## Table of net spin moments per atom for crystals of four elements

This exercise uses 15 crystals of four elements. Their net spin moments per atom come from calculations with PBE in CP2K 2026.2. Structure relaxation was done earlier, with PBEsol. Unlike the other values, the mean atomic mass follows directly from the formula.

| crystal | structure | net moment per atom (μB) | mean atomic mass (u) |
|---|---|---|---|
| TiMnPb2O6 | Fm-3m | 0.30 | 61.3 |
| Cs2NaCoF6 | Fm-3m | 0.40 | 46.2 |
| Ba2NbFeO6 | Fm-3m | 0.50 | 51.9 |
| LaCrBiO | P4/nmm | 0.74 | 104.0 |
| MgTi4CdO8 | F-43m | 0.22 | 32.6 |
| LaSc2RuO6 | R3 | 0.10 | 42.6 |
| Mn3Ga2Co6Ge | P-3m1 | 1.10 | 60.9 |
| AlFe4GeO8 | F-43m | 1.21 | 32.2 |
| La2TiBiO6 | R3 | 0.10 | 63.1 |
| Al5Ni2AgRu | Pmm2 | 0.00 | 51.2 |
| Fe3NiPdPt | Amm2 | 1.65 | 88.0 |
| Hf2CoNi3Si4 | C222 | 0.10 | 70.4 |
| MnFe2Ni2Pt3 | Pmmm | 1.50 | 108.7 |
| Ta2NbCrN4 | P3m1 | 0.01 | 70.4 |
| LaSc2FeO6 | I-42m | 0.50 | 38.1 |

In this table, knowing the mean atomic mass does not tell us much about the net spin moment per atom. Now group the crystals. Those that contain iron number 5. Their net spin moment per atom averages 1.07 μB, against 0.31 μB for the others. The mean atomic mass of MgTi4CdO8 is 32.6 u, close to the 32.2 u of AlFe4GeO8. The net spin moment per atom, however, is 0.22 μB for MgTi4CdO8 and 1.21 μB for AlFe4GeO8.